I ran LDA calculations in FLEUR MaX-R8.1 for 12 crystals of three elements. The table gives their Fermi velocity and net spin moment per atom. The structures were not relaxed with the method used here. That step was done with PBE. The mean atomic mass is not a result of the calculations. It follows from the formula.

```
crystal	structure	mean Fermi velocity (×10⁵ m/s)	net moment per atom (μB)	mean atomic mass (u)
Mn2TeSe	P-4m2	2.0	2.41	79.1
RuBC	P-6m2	3.4	0.00	41.3
CdNiO2	R-3m	2.0	0.49	50.8
MnFe2Co	P-6m2	2.5	0.00	56.4
CaCoO2	P4/mmm	2.8	0.48	32.8
VSiC2	P-4m2	2.6	0.07	25.8
EuCuO2	R-3m	1.0	1.50	61.9
FeCoNi2	Pmm2	2.5	1.35	58.0
CoNiSi	half-Heusler	2.0	0.35	48.6
LiErSe2	R-3m	0.4	0.73	83.0
Co2CuRu	Cm	2.2	0.73	70.6
CoNiMo	I4mm	2.8	0.26	71.2
```

Crystals with a larger net spin moment per atom mostly have a lower Fermi velocity. It is a tendency, not a strict rule. FeCoNi2 is one case that doesn't fit. Its net spin moment per atom of 1.35 μB is larger than the 0.35 μB of CoNiSi. Its Fermi velocity of 2.5 ×10⁵ m/s is higher than the 2.0 ×10⁵ m/s of CoNiSi. RuBC comes out with the highest Fermi velocity, 3.4 ×10⁵ m/s. At the other end is LiErSe2, with 0.4 ×10⁵ m/s.